## Lattice parameter a, band gap and density for crystals of space group P3m1 that contain phosphorus

VASP calculations with MS-B86bl give the lattice parameter a, band gap and density listed here for 7 crystals of space group P3m1 that contain phosphorus. Unlike the other columns, mean atomic mass needs no calculation beyond the formula.

```
crystal,a (Å),mean atomic mass (u),band gap (eV),density (g/cm³)
Al2BP3,3.67,26.3,1.39,2.4
Al2GaP3,3.89,36.1,1.85,2.9
Al6SbP5,3.96,36.5,0.45,2.7
Al2InP3,3.99,43.6,1.59,3.2
Ga6SbP5,3.94,57.9,0.00,4.4
AlIn3P3N,3.96,59.8,0.00,4.5
In6SbP5,4.26,80.5,0.00,4.8
```

Where the mean atomic mass is higher, the lattice parameter a is usually larger too. Compare Ga6SbP5 and Al6SbP5: the mean atomic mass is higher for Ga6SbP5 (57.9 u, against 36.5 u), but the lattice parameter a is smaller (3.94 Å, against 3.96 Å).